Calculated band gaps of crystals that contain rubidium

The following table holds results for 17 crystals that contain rubidium, namely their band gaps. These were computed with r2SCAN in VASP 6.6.1. The crystal structures used here were relaxed beforehand with PBE. No calculation is involved in the mean atomic mass, which is obtained from the formula.

| crystal | structure | band gap (eV) | mean atomic mass (u) |
|---|---|---|---|
| CsRbSn2I6 | P4/mmm | 0.61 | 121.72 |
| Rb5AgSe3 | P-62m | 1.20 | 85.79 |
| Rb2Se5 | P2_12_12_1 | 1.27 | 80.83 |
| Rb4AuIrC4 | P-3m1 | 0.60 | 77.91 |
| Rb5NaSe3 | P-62m | 1.50 | 76.36 |
| RbOs2S6 | Fd-3m | 0.00 | 73.14 |
| Rb4AuRhC4 | P-3m1 | 0.69 | 68.98 |
| Rb2Hf2O5 | P4/mmm | 2.19 | 67.55 |
| RbSbP2 | Fd-3m | 0.00 | 67.29 |
| RbLaO2 | R-3m | 3.91 | 64.09 |
| CsRbF2 | R-3m | 6.03 | 64.09 |
| Rb2TaNbS6 | Fm-3m | 0.00 | 63.72 |
| RbLaSn2O6 | P4/mmm | 1.55 | 55.78 |
| RbAgF3 | I4/mcm | 0.00 | 50.07 |
| RbScRu2O6 | P4/mmm | 0.00 | 42.86 |
| RbHO | P2_1/m | 3.52 | 34.16 |
| RbAlSiO4 | P6_3 | 5.11 | 29.22 |

The crystals CsRbSn2I6 and Rb4AuIrC4 have nearly the same band gap, 0.61 eV and 0.60 eV, but clearly different values of the mean atomic mass, 121.72 u and 77.91 u. In this table, the band gap and the mean atomic mass show no clear relation to each other.